C-axis Drude plasma energy, density, volume per atom and formation energy computed for a set of crystals that contain tungsten

Below are the calculated c-axis Drude plasma energy, density, volume per atom and formation energy of 9 crystals that contain tungsten. The calculations used PBEsol as implemented in Quantum ESPRESSO 7.5.

```
crystal  structure  c-axis Drude plasma energy (eV)  density (g/cm³)  volume per atom (Å³)  formation energy (eV/atom)
VWMoC         P3m1                             1.81           11.130                12.784                        0.18
WGe2        I4/mmm                             4.15           12.239                14.884                       -0.03
TaW2        I4/mmm                             6.58           18.747                16.199                       -0.12
TaWMoC2        R3m                             4.33           13.622                11.819                       -0.16
TiWC         I-4m2                             2.89           10.684                12.627                       -0.42
TaVWC2         R3m                             6.50           12.985                11.247                       -0.42
VWN         P4/nmm                             2.50           12.655                10.881                       -0.48
TiWC          P3m1                             1.93           10.974                12.292                       -0.52
TiWN2        P-6m2                             1.25           11.075                 9.736                       -1.24
```

As a rule, though not without exceptions, the c-axis Drude plasma energy is higher for crystals whose density is higher. The comparison of VWMoC with TiWC (I-4m2) runs against the tendency: the density of VWMoC is higher (11.130 g/cm³ against 10.684 g/cm³), whereas its c-axis Drude plasma energy is lower (1.81 eV against 2.89 eV). Separating the table into crystals that contain tantalum and those that do not gives mean c-axis Drude plasma energies of 5.80 eV for the 3 in the first group and 2.42 eV for the rest. Among these crystals, TaW2 has the highest c-axis Drude plasma energy, 6.58 eV, and TiWN2 has the lowest, 1.25 eV.